We collect here the distance to the site's neighbours, change in volume per atom and substitution energy of 11 tellurium-doped crystals. PET-OMat-S calculations in UPET 0.3.1 provide every value.

```
crystal    crystal structure                                                             defect  mean distance to neighbours (Å)  change in volume (%)  substitution energy (eV)
Na4PBr                  R-3m                                         Te-doped, cell of 24 atoms                             3.18                  −0.6                       0.9
La2CuO4               I4/mmm                                         Te-doped, cell of 35 atoms                             2.17                   2.6                       0.1
AuBr                    Fddd  Te-doped, +2% biaxial strain in the (110) plane, cell of 32 atoms                             2.53                   0.2                       1.0
Na3ClO                 Pm-3m                                         Te-doped, cell of 40 atoms                             3.19                   1.9                       2.3
PbS                rock salt                                         Te-doped, cell of 32 atoms                             3.14                   2.1                       0.7
CdSe               rock salt                                         Te-doped, cell of 54 atoms                             2.98                   0.8                       0.5
MgCuBi          half-Heusler                                         Te-doped, cell of 24 atoms                             2.78                  −0.1                      −0.4
In4PN3                 P-43m                                         Te-doped, cell of 32 atoms                             2.72                   2.5                       0.7
GaN                 wurtzite                                         Te-doped, cell of 36 atoms                             2.23                   3.1                       5.8
CdCu2GeS4             Pmn2_1                                         Te-doped, cell of 32 atoms                             2.62                   2.4                       0.8
NaSrAs                 P-62m                                         Te-doped, cell of 27 atoms                             3.22                   2.4                      −0.5
```

The substitution energy ranges from −0.5 eV for Te-doped NaSrAs to 5.8 eV for Te-doped GaN. Across the table, the substitution energy and the distance to the site's neighbours appear unrelated.

The defect energies refer to neutral defects, with atoms exchanged with the pure elements.